Densities of crystals of space group Pm

Table lists 10 crystals of space group Pm with densities, calculated with PBEsol in VASP. The mean atomic mass needs no calculation and is given from the formula.

```
crystal    density (g/cm³)  mean atomic mass (u)
ScAl3B4N8              3.4                    18
Ti7CoSi8               4.6                    39
Al4As3P                3.4                    45
K4ZnHgCl8              2.8                    50
GaInP2                 4.5                    62
Ge4TeSeS2              5.2                    70
Si5Ge5Pb2              5.3                    76
Cd3Pd3P2               8.6                    90
FeNi2Pt               12.9                    92
Li3PdPt6              15.3                   130
```

Crystals with a higher density mostly have a higher mean atomic mass as well. Counterexample: density of Ti7CoSi8 is higher than that of K4ZnHgCl8 (4.6 g/cm³, 2.8 g/cm³), yet the mean atomic mass of Ti7CoSi8 is lower (39 u, 50 u). For K4ZnHgCl8 the mean atomic mass is higher than for Ti7CoSi8, yet K4ZnHgCl8 has the lower density. Its atoms occupy 29.50 Å³ each, those of Ti7CoSi8 14.10 Å³. The highest density belongs to Li3PdPt6 (15.3 g/cm³) and the lowest to K4ZnHgCl8 (2.8 g/cm³).